**Longitudinal speed of sound, Young's modulus and Debye temperature for a set of crystals of space group Fm-3m that contain tungsten**

This table holds 6 crystals of space group Fm-3m that contain tungsten. For each one it gives the longitudinal speed of sound, Young's modulus and Debye temperature, as calculated with PBE in GPAW.

```
crystal,longitudinal speed of sound (km/s),Young's modulus (GPa),elastic Debye temperature (K)
CrW3,5.32,353,385
NbW3,5.15,314,356
Nb3W,4.90,135,272
K2WCl6,2.55,16,151
Rb2WCl6,2.23,14,132
Cs2WCl6,1.98,11,112
```

- The Debye temperature is highest for CrW3 (385 K) and lowest for Cs2WCl6 (112 K).
- Rank the crystals by Young's modulus, then by Debye temperature. The two rankings agree completely.
- The series K2WCl6 151 K, Rb2WCl6 132 K, Cs2WCl6 112 K replaces one element by heavier members of its group. The Debye temperature falls each time.